In SevenNet, we ran SevenNet-0 calculations on 11 crystals that contain titanium. The table holds the resulting formation energy, Poisson's ratio and bulk modulus.

| crystal | formation energy (eV/atom) | Poisson's ratio | bulk modulus (GPa) |
|---|---|---|---|
| HfTiCu3 (P4mm) | -0.136 | 0.406 | 136.02 |
| Gd2TiN3 (Immm) | -1.509 | 0.284 | 161.41 |
| HfTiW2Si4 (Pmm2) | -0.376 | 0.388 | 195.64 |
| ZrTiNbO6 (P3m1) | -2.835 | 0.324 | 211.28 |
| ZrHfTiN3 (Imm2) | -1.756 | 0.332 | 284.93 |
| Ti3Al8W (Amm2) | -0.406 | 0.434 | 105.31 |
| Ti3CN2 (P-3m1) | -1.518 | 0.276 | 293.25 |
| KSrTi2O6 (P4/mmm) | -2.743 | 0.293 | 160.47 |
| Hf2Ti2MoN5 (R3m) | -1.453 | 0.355 | 244.90 |
| Ba4Hf2TiNbO12 (I4/mmm) | -3.192 | 0.264 | 153.31 |
| TiPtSiGe (Pm) | -0.578 | 0.390 | 133.97 |

As a tendency, a crystal with a higher formation energy also has a higher Poisson's ratio. Not every pair fits. Take Ti3CN2 (formation energy -1.518 eV/atom, Poisson's ratio 0.276) and ZrTiNbO6 (formation energy -2.835 eV/atom, Poisson's ratio 0.324): Ti3CN2 has the higher formation energy, yet its Poisson's ratio is lower. Among the crystals in the table, 3 contain oxygen. Their mean Poisson's ratio is 0.294, compared with 0.358 for all others. The Poisson's ratio ranges from 0.264 for Ba4Hf2TiNbO12 to 0.434 for Ti3Al8W.